### Degree of spin polarisation near the Fermi level and density of states near the Fermi level of crystals that contain selenium

The workflow computed degree of spin polarisation near the Fermi level and density of states near the Fermi level for 7 crystals that contain selenium. It used LDA as the method and SIESTA as the program. The results are collected in the following table. Structure relaxation was done in a separate step with PBE. The chemical formula alone gives the mean atomic mass. It is listed for reference, not as a calculated result.

| crystal | mean atomic mass (u) | degree of spin polarisation (%) | DOS within 0.2 eV of the Fermi level (states/eV per atom) |
|---|---|---|---|
| VWSe4 (Cmmm) | 91.8 | 15.04 | 0.9 |
| CdNiAg3Se4 (P-43m) | 90.1 | 0.74 | 0.8 |
| MnCoTeSe (P3m1) | 80.1 | 39.05 | 1.0 |
| CrMoSe6 (Fm-3m) | 77.7 | 22.44 | 1.0 |
| VMoSe4 (Cmmm) | 77.1 | 8.82 | 0.9 |
| FeSe (NiAs type) | 67.4 | 46.62 | 1.2 |
| NbVSe4 (Cmmm) | 76.6 | 38.07 | 0.9 |

The highest degree of spin polarisation near the Fermi level in the table is that of FeSe, 46.62 %. The lowest is that of CdNiAg3Se4, 0.74 %. Crystals with a higher density of states near the Fermi level mostly have a higher degree of spin polarisation near the Fermi level as well. Compare CrMoSe6 with NbVSe4. The density of states near the Fermi level is 1.0 states/eV per atom for CrMoSe6 and 0.9 states/eV per atom for NbVSe4, so it is higher for CrMoSe6. The degree of spin polarisation near the Fermi level is 22.44 % for CrMoSe6 and 38.07 % for NbVSe4, which is lower for CrMoSe6.